# Crystals that contain indium and their calculated formation energy, band gap and volume per atom

The table below gives formation energy, band gap and volume per atom for 8 crystals that contain indium. All values were obtained from r2SCAN calculations carried out in VASP.

```
crystal              formation energy (eV/atom)  band gap (eV)  volume per atom (Å³)
GaIn3Te3Se (Immm)                        -0.370           0.00                 27.94
Al3GaIn2Sb3As3 (Cm)                      -0.319           0.23                 27.75
GaInAsP (Pmc2_1)                         -0.415           0.96                 24.15
LaInPt (P-62m)                           -1.115           0.00                 24.00
In3Fe (P4_2/mnm)                          0.136           0.37                 20.86
AlIn5N6 (Cm)                             -0.333           0.33                 14.67
AlGaInN3 (Cm)                            -0.789           1.68                 12.30
ScGaIn2N4 (R-3m)                         -0.529           1.66                 11.57
```

Of all entries, GaIn3Te3Se shows the largest volume per atom and ScGaIn2N4 the smallest, at 27.94 Å³ and 11.57 Å³ respectively. In general, the band gap is smaller where the volume per atom is larger, with some exceptions. GaInAsP runs against this trend. Its volume per atom is larger than that of AlIn5N6 (24.15 Å³ against 14.67 Å³), yet its band gap is larger (0.96 eV against 0.33 eV). A mean volume per atom of 12.85 Å³ is found for the 3 crystals that contain nitrogen, compared with 24.94 Å³ for the rest. Although the volume per atom of GaInAsP (24.15 Å³) is close to that of LaInPt (24.00 Å³), their band gaps differ clearly, at 0.96 eV and 0.00 eV.